**Crystals that contain germanium: calculated Young's modulus, mean nearest-neighbour distance, formation energy and transverse speed of sound**

The values in the table below are the Young's modulus, mean nearest-neighbour distance, formation energy and transverse speed of sound of 9 crystals that contain germanium, calculated with PET-MAD-S 1.6 using UPET.

```
crystal     structure  Young's modulus (GPa)  mean nearest-neighbour distance (Å)  formation energy (eV/atom)  transverse speed of sound (km/s)
GaGeSn2            Cm                  57.49                                2.724                        0.19                             1.776
NaTlGeF6        F-43m                  42.54                                1.991                       -2.70                             1.836
HfTiGe2          Pmma                  99.49                                2.681                       -0.44                             2.022
Pd6Si2Ge          P-6                 115.00                                2.494                       -0.64                             2.058
Si4GeSn3           P2                  87.94                                2.486                        0.14                             2.813
Y5Si3Ge      P6_3/mcm                 103.29                                2.937                       -0.77                             3.001
VMoGe4           Cmmm                 311.01                                2.656                       -0.07                             4.038
HfSi4GeN8         I-4                 234.53                                1.762                       -1.05                             4.090
Mg4SiGe3N8         P1                 243.39                                1.875                       -0.92                             4.862
```

The Young's modulus ranges from 42.54 GPa for NaTlGeF6 up to 311.01 GPa for VMoGe4. The Young's modulus and the transverse speed of sound broadly go together here, so that a higher Young's modulus usually comes with a higher transverse speed of sound. An example that does not follow the pattern is GaGeSn2, whose Young's modulus of 57.49 GPa exceeds the 42.54 GPa of NaTlGeF6, while the transverse speed of sound of GaGeSn2 (1.776 km/s) is lower than that of NaTlGeF6 (1.836 km/s).